## A data brief on crystals of four elements: maximum atomic spin moments

We calculated the maximum atomic spin moments of 10 crystals of four elements with LDA+U, using VASP 6.6.1. The results are summarized in the table. Before these calculations, all structures were relaxed with PBEsol. The mean atomic mass is not a result of the calculations. It follows directly from the formula.

| crystal | mean atomic mass (u) | max. spin moment of an atom (μB) |
|---|---|---|
| Mn4ZnCdO8 (F222) | 37.54 | 3.79 |
| SrMnTeO6 (P312) | 40.68 | 2.95 |
| Li2NiW2O8 (P-1) | 43.71 | 1.77 |
| Nb2VWO8 (Pm) | 45.72 | 1.74 |
| BaY2MnO5 (Immm) | 50.01 | 4.42 |
| BaY2FeO5 (Immm) | 50.11 | 3.66 |
| Ba2VSbO6 (Pm) | 54.34 | 0.73 |
| SrReTeO6 (P312) | 55.27 | 0.81 |
| Rb2CuBr2Cl2 (Cmce) | 66.46 | 0.48 |
| Eu3In2O5F2 (I4/mmm) | 66.96 | 6.78 |

Among these crystals, Eu3In2O5F2 has the largest maximum atomic spin moment (6.78 μB) and Rb2CuBr2Cl2 the smallest (0.48 μB). The mean atomic mass does not follow the maximum atomic spin moment in any clear way across this set.